Computed band gap and volume per atom for a set of crystals of three elements

Using VASP at the r2SCAN+rVV10 level, the band gap and volume per atom were computed for 8 crystals of three elements, and the table below reports them.

\begin{tabular}{lrr}
\hline
crystal & band gap (eV) & volume per atom (Å³) \\
\hline
MnBiO3 (cubic perovskite) & 0.000 & 11.5 \\
TiBiO3 (R3m) & 0.000 & 12.5 \\
Na3SbO4 (P-43n) & 2.947 & 14.6 \\
LuYO3 (P6\_3/mmc) & 3.574 & 14.6 \\
W4Se5S3 (P3m1) & 0.803 & 19.7 \\
Zn2SeS (P-4m2) & 2.162 & 20.9 \\
HfPtS4 (P3m1) & 1.046 & 21.0 \\
LaLuS2 (P4/mmm) & 0.000 & 22.4 \\
\hline
\end{tabular}

Of the crystals in the table, LaLuS2 has the largest volume per atom, at 22.4 Å³, and MnBiO3 the smallest volume per atom, at 11.5 Å³. Sorting the table by band gap does not bring the volume per atom into any recognisable order.